Crystals of three elements: calculated elastic constant C11, mean nearest-neighbour distance and bulk modulus

The elastic constant C11, mean nearest-neighbour distance and bulk modulus of 10 crystals of three elements were determined by vdW-DF-cx calculations in VASP and are presented below.

```
crystal         structure  C11 (GPa)  mean nearest-neighbour distance (Å)  bulk modulus (GPa)
HfGeO3   cubic perovskite      373.1                               2.2004               180.2
LaNbO3   cubic perovskite      367.9                               2.1975               199.3
BaNbO3   cubic perovskite      350.6                               2.2237               183.5
TiGeO3   cubic perovskite      339.8                               2.0843               193.6
ZrGeO3   cubic perovskite      337.7                               2.2204               168.4
GeSnO3   cubic perovskite      313.1                               2.1755               166.2
AlGaNi2           Heusler      200.5                               2.4876               170.3
ScZn2Au           Heusler      136.7                               2.7435               113.9
Zn2AgAu           Heusler      133.0                               2.7114               125.6
LiZn2Au           Heusler       98.5                               2.6645                92.6
```

The elastic constant C11 ranges from 98.5 GPa for LiZn2Au to 373.1 GPa for HfGeO3. In general, the bulk modulus is higher where the elastic constant C11 is higher, although the relation is not strict. One departure from the trend concerns HfGeO3 and TiGeO3: the elastic constant C11 of HfGeO3 is higher (373.1 GPa versus 339.8 GPa), yet its bulk modulus (180.2 GPa) is lower than that of TiGeO3 (193.6 GPa).